The table lists 15 phosphorus vacancies with their outward shift of the neighbours and maximum shift of a host atom. I calculated all values with PBEsol in the unnamed code.

| crystal | crystal structure | defect | mean outward shift of neighbours (Å) | max. shift of a host atom (Å) |
|---|---|---|---|---|
| AlGa3InP5 | R3m | P vacancy (site 3 of 5), cell of 39 atoms | −0.2 | 0.47 |
| In5Sb2AsP2 | R3m | P vacancy (site 2 of 2), cell of 29 atoms | −0.2 | 0.45 |
| TiP | rock salt | P vacancy, cell of 31 atoms | 0.1 | 0.14 |
| Al6GaP7 | Cm | P vacancy (site 1 of 7), cell of 41 atoms | −0.2 | 0.39 |
| Al7AsP6 | Cm | P vacancy (site 4 of 6), cell of 41 atoms | −0.2 | 0.40 |
| TaWMoP3 | P3m1 | P vacancy (next to 3 Mo and 3 Ta), cell of 23 atoms | 0.0 | 0.09 |
| Cr2WP3 | P-6m2 | P vacancy (next to 6 Cr), cell of 23 atoms | 0.0 | 0.10 |
| AlGa2InP4 | R3m | P vacancy (site 2 of 8), cell of 47 atoms | −0.2 | 0.39 |
| Al5In2As4P3 | R3m | P vacancy (next to 1 Al and 3 In), cell of 41 atoms | −0.3 | 0.43 |
| In4As2PN | R3m | P vacancy, cell of 31 atoms | −0.2 | 0.83 |
| GaNi7P2 | I4/mmm | P vacancy, cell of 49 atoms | −0.1 | 0.09 |
| Al3Ga2Sb3P2 | R3m | P vacancy (site 2 of 2), cell of 39 atoms | −0.5 | 1.85 |
| Al2In2AsP3 | Cm | P vacancy (next to 1 Al and 3 In), +0.5% biaxial strain in the (001) plane, cell of 47 atoms | −0.2 | 0.59 |
| GaInP2 | R-3m | P vacancy, cell of 27 atoms | 0.2 | 0.23 |
| In3SbAsP | Imm2 | P vacancy, cell of 29 atoms | −0.3 | 0.61 |

- The crystals that contain antimony, 3 in number, average 0.97 Å in maximum shift of a host atom, while the rest average 0.35 Å.
- I see a tendency for a larger outward shift of the neighbours to go with a smaller maximum shift of a host atom. It is not without exceptions.
- I note an exception in the P vacancy in In4As2PN and the P vacancy in Al5In2As4P3. The outward shift of the neighbours is −0.2 Å for the P vacancy in In4As2PN and −0.3 Å for the P vacancy in Al5In2As4P3, and the maximum shift of a host atom is 0.83 Å and 0.43 Å, so the maximum shift of a host atom of the P vacancy in In4As2PN is larger.